We calculate volume per atom and density for 10 crystals of space group P1 with PBE, running the unnamed code, and list the results below. We take the mean atomic mass from the formula, not from the calculations.

| crystal | mean atomic mass (u) | volume per atom (Å³) | density (g/cm³) |
|---|---|---|---|
| GaCu6Si | 59.89 | 12.5 | 7.98 |
| SiC | 20.05 | 11.0 | 3.03 |
| VN2 | 26.32 | 7.7 | 5.69 |
| Zn3Se2S | 64.36 | 22.4 | 4.77 |
| Si3N | 24.57 | 16.4 | 2.49 |
| ScAl3N4 | 22.74 | 11.6 | 3.27 |
| ZnO | 40.69 | 13.5 | 5.01 |
| AlInTl2B4Sb4P4 | 75.30 | 23.3 | 5.36 |
| Sn | 118.71 | 30.4 | 6.48 |
| ZrSi2 | 49.13 | 17.4 | 4.70 |

The volume per atom and the mean atomic mass tend to rise together here: a larger volume per atom usually comes with a higher mean atomic mass. Not every pair follows the pattern. For Si3N and GaCu6Si, the volumes per atom are 16.4 Å³ and 12.5 Å³, so Si3N has the larger volume per atom, yet the mean atomic masses are 24.57 u and 59.89 u, and the mean atomic mass of Si3N is the lower one. For the 3 entries that contain nitrogen, the mean volume per atom comes to 11.9 Å³. The other entries give 18.6 Å³. Among these crystals, Sn shows the largest volume per atom (30.4 Å³), while VN2 shows the smallest (7.7 Å³).